# Change in volume per atom and substitution energy: values for point defects in crystals that contain zirconium

This table collects calculated change in volume per atom and substitution energy for 12 point defects in crystals that contain zirconium. All values come from PET-OMat-S+D3(BJ) calculations carried out in UPET.

<table>
<tr><th>crystal</th><th>crystal structure</th><th>defect</th><th>change in volume (%)</th><th>substitution energy (eV)</th></tr>
<tr><td>ZrHf3O8</td><td>Pmm2</td><td>Bi-doped, cell of 24 atoms</td><td>3.293</td><td>8.2</td></tr>
<tr><td>ZrHfSi2O8</td><td>I-4</td><td>Ga-doped, cell of 24 atoms</td><td>2.870</td><td>4.7</td></tr>
<tr><td>SrZrO3</td><td>Imma</td><td>Bi-doped, cell of 30 atoms</td><td>2.384</td><td>8.0</td></tr>
<tr><td>Zr2HfS6</td><td>P-3m1</td><td>Bi-doped, cell of 36 atoms</td><td>1.821</td><td>4.9</td></tr>
<tr><td>ZrTi2Pb3O9</td><td>Pm</td><td>Hf-doped, cell of 30 atoms</td><td>1.274</td><td>-1.3</td></tr>
<tr><td>ZrS2</td><td>CdI2 type</td><td>Se-doped, cell of 27 atoms</td><td>0.759</td><td>0.5</td></tr>
<tr><td>ZrHf2Se6</td><td>C2/m</td><td>Bi-doped, cell of 54 atoms</td><td>0.350</td><td>2.8</td></tr>
<tr><td>ZrHfO4</td><td>Pmn2_1</td><td>Sc-doped, cell of 24 atoms</td><td>-0.030</td><td>2.3</td></tr>
<tr><td>ZrHfTiS6</td><td>P3m1</td><td>P-doped, cell of 36 atoms</td><td>-0.301</td><td>2.7</td></tr>
<tr><td>ZrSnSeS3</td><td>P3m1</td><td>In-doped, cell of 24 atoms</td><td>-0.534</td><td>0.5</td></tr>
<tr><td>ZrSnSe3S</td><td>Cm</td><td>Ta-doped, cell of 36 atoms</td><td>-1.056</td><td>1.6</td></tr>
<tr><td>ZrSn2Se5S</td><td>P3m1</td><td>Al-doped, cell of 36 atoms</td><td>-1.615</td><td>-0.4</td></tr>
</table>

The substitution energy ranges from -1.3 eV for Hf-doped ZrTi2Pb3O9 to 8.2 eV for Bi-doped ZrHf3O8. As a rule, though not without exceptions, the crystals whose change in volume per atom is larger also have the higher substitution energy. One exception is Hf-doped ZrTi2Pb3O9: its change in volume per atom of 1.274 % is larger than the -0.301 % of P-doped ZrHfTiS6, but its substitution energy, -1.3 eV, is lower than that of P-doped ZrHfTiS6, 2.7 eV. Crystals that contain tin, 3 in number, show a mean substitution energy of 0.6 eV, compared with 3.6 eV for the rest. The defects are neutral, and their energies are for atoms exchanged with the pure elements.